# Results for the mean nearest-neighbour distance and ionisation energy of films with (100) faces

The table lists the mean nearest-neighbour distance and ionisation energy of 10 films with (100) faces, calculated with r2SCAN in the unnamed plane-wave code.

```
crystal,crystal structure,film,mean nearest-neighbour distance (Å),ionisation energy (eV)
Mg2Zn2HgSe5(100),I-4m2,6.2 Å,2.48,5.6
Cd6TeS5(100),C2,12.6 Å,2.53,5.9
CaLi2SiO4(100),I-42m,5.0 Å,1.77,6.8
Sc2O3(100),C2/m,5.6 Å,2.03,6.6
Al4GaP5(100),Imm2,5.8 Å,2.34,5.7
ThSO(100),P4/nmm,5.9 Å,2.47,5.5
TiO2(100),P2_1/c,14.1 Å,1.88,7.9
SiGeO4(100),Cmmm,15.3 Å,1.78,8.3
Ag3PSe4(100),Pmn2_1,11.8 Å,2.36,5.4
Ga2O3(100),Pbcn,14.7 Å,1.91,6.8
```

Among these crystals, the ionisation energy was highest for SiGeO4(100), with 8.3 eV, and lowest for Ag3PSe4(100), with 5.4 eV. The ionisation energy tended to fall as the mean nearest-neighbour distance rose.

The tendency did not hold for Cd6TeS5(100) compared with Ag3PSe4(100): with a larger mean nearest-neighbour distance (2.53 Å against 2.36 Å), Cd6TeS5(100) had a higher ionisation energy, 5.9 eV against 5.4 eV. The crystals CaLi2SiO4(100) and SiGeO4(100) had nearly the same mean nearest-neighbour distance (1.77 Å and 1.78 Å) but clearly different values of ionisation energy (6.8 eV and 8.3 eV).